## Crystals with the antifluorite structure compared by Fermi velocity and lattice parameter a

For 12 crystals with the antifluorite structure the table gives Fermi velocity and lattice parameter a. The numbers were calculated with WC, run in SIESTA.

| crystal | mean Fermi velocity (×10⁵ m/s) | a (Å) |
|---|---|---|
| In2Au | 11.6 | 6.58 |
| Cu2Ru | 2.4 | 5.65 |
| Ti2Co | 2.9 | 5.73 |
| Ga2Au | 11.6 | 6.14 |
| Zn2Pb | 10.8 | 6.54 |
| Al2Pt | 9.9 | 5.94 |
| Zn2Au | 11.6 | 6.02 |
| Ga2Pt | 10.1 | 5.96 |
| Zn2Si | 10.4 | 5.82 |
| Zn2Ge | 10.6 | 5.94 |
| Al2Au | 11.1 | 6.05 |
| Zn2Sn | 11.4 | 6.33 |

As the Fermi velocity goes up, the lattice parameter a mostly goes up with it. Take Zn2Au and Zn2Pb: the Fermi velocity is higher for Zn2Au (11.6 ×10⁵ m/s against 10.8 ×10⁵ m/s), but the lattice parameter a is smaller (6.02 Å against 6.54 Å). Down one group, Zn2Si 5.82 Å, Zn2Ge 5.94 Å, Zn2Sn 6.33 Å, Zn2Pb 6.54 Å, the lattice parameter a increases each time. The largest lattice parameter a belongs to In2Au, at 6.58 Å, and the smallest lattice parameter a to Cu2Ru, at 5.65 Å.